For 17 crystals that contain lutetium we compute the elastic constant C12, shear modulus and density with MACE-MPA-0, using MACE, and collect the results in the table below.

```
crystal,structure,C12 (GPa),shear modulus (GPa),density (g/cm³)
KLuTe2,R-3m,15,16,5.576
Lu2BiAs,R-3m,36,37,9.999
LaLuCu2Te2O2,P4mm,37,16,7.715
LuTl3,Cu3Au type,44,17,12.382
LuAg,CsCl type,56,38,10.338
LuCuO2,R-3m,72,43,7.653
Lu2Se2S,P-6m2,77,21,6.294
LuPtBi,half-Heusler,77,32,13.130
Lu2SeO2,P-3m1,81,67,9.442
LuTiSO6,P312,98,73,6.001
LuTiSeO6,P312,107,60,6.113
NaLu2AgO4,I-4m2,116,53,8.394
Lu2Ti2O7,Fd-3m,117,100,7.336
LuSc2AlO6,R3,145,86,5.651
Lu4ScAl2GaO12,R3,147,81,7.544
LuTiSO2,P4/mmm,148,43,6.652
Lu4Y2O9,R3,150,52,8.647
```

The elastic constant C12 spans a range from 15 GPa for KLuTe2 to 150 GPa for Lu4Y2O9. The table shows a general tendency for the elastic constant C12 to rise as the shear modulus rises. LuTiSO6 and LuTiSO2 depart from the trend. With a shear modulus of 73 GPa, LuTiSO6 exceeds LuTiSO2 (43 GPa), yet the elastic constant C12 of LuTiSO6, 98 GPa, is lower than that of LuTiSO2, 148 GPa. For the 11 crystals that contain oxygen, the elastic constant C12 averages 111 GPa. The remaining crystals average 51 GPa.